For 16 crystals of space group R3, the mean nearest-neighbour distance and density were calculated with PET-OMat-S, using UPET, and are collected in the table that follows. The mean atomic mass requires no calculation of the kind described above, since it is fixed by the formula.

\begin{tabular}{lrrr}
\hline
crystal & mean nearest-neighbour distance (Å) & density (g/cm³) & mean atomic mass (u) \\
\hline
WMo & 2.60 & 14.3 & 140 \\
In4Ni3Pt & 2.67 & 10.3 & 104 \\
TaWMoP3 & 2.48 & 10.2 & 92 \\
Co3PdSi3Ge & 2.36 & 7.5 & 55 \\
Al5Cu5Ru2 & 2.53 & 6.7 & 55 \\
AlRu2BiO6 & 2.00 & 7.6 & 53 \\
Fe2SnPbO6 & 2.05 & 7.1 & 53 \\
Fe3OsC4 & 1.93 & 9.4 & 51 \\
ScMn2BiO6 & 2.04 & 6.3 & 46 \\
NbMn2AlS6 & 2.41 & 3.9 & 42 \\
Na2HfMoO6 & 2.04 & 5.6 & 42 \\
Mn3FeSi4 & 2.28 & 6.1 & 42 \\
MnCoRu2O6 & 2.01 & 6.3 & 41 \\
NaLiTaNbO6 & 1.98 & 5.6 & 40 \\
Sc2GaInO6 & 2.04 & 5.2 & 37 \\
Li2TaVO6 & 1.88 & 5.5 & 34 \\
\hline
\end{tabular}

The density ranges from 3.9 g/cm³ for NbMn2AlS6 to 14.3 g/cm³ for WMo. In most cases, the crystals whose mean atomic mass is higher are also those whose density is higher. Consider, as a counterexample, Al5Cu5Ru2 and Fe3OsC4. The mean atomic mass is 55 u for Al5Cu5Ru2 and 51 u for Fe3OsC4, whereas the density is 6.7 g/cm³ and 9.4 g/cm³, so the density of Al5Cu5Ru2 is lower despite its higher mean atomic mass. Density is the mean atomic mass divided by the volume per atom. For Al5Cu5Ru2 the mean atomic mass is larger than for Fe3OsC4, but the volume per atom is also larger, 13.540 Å³ against 8.983 Å³, and by enough to make Al5Cu5Ru2 the less dense crystal. Grouping the table, we obtain a mean density of 10.0 g/cm³ for the 3 crystals that contain molybdenum and of 6.7 g/cm³ for all others.